**Data for crystals of space group P-6m2 that contain tellurium: calculated minimum direct gaps**

This table collects calculated minimum direct gaps for 6 crystals of space group P-6m2 that contain tellurium. The method throughout is GLLB-SC, and the program is GPAW 26.7.0. The crystal structures were relaxed beforehand with PBE+D3(BJ), a different method from the one used for the values here. The mean atomic mass is not a result of the calculations. It follows directly from the chemical formula.

```
crystal,mean atomic mass (u),minimum direct gap (eV)
WMoTe4,131.70,1.25
WTeSe,130.14,0.96
InTe,121.21,0.54
MoTeSe,100.84,0.82
GaTe,98.66,0.81
Ga2TeSe,86.50,0.50
```

Among these crystals the minimum direct gap is largest for WMoTe4 and smallest for Ga2TeSe, with values of 1.25 eV and 0.50 eV. Broadly, the minimum direct gap follows the mean atomic mass: a higher mean atomic mass mostly goes with a larger minimum direct gap. One exception is InTe. Its mean atomic mass is higher than that of MoTeSe (121.21 u against 100.84 u), yet its minimum direct gap is smaller (0.54 eV against 0.82 eV).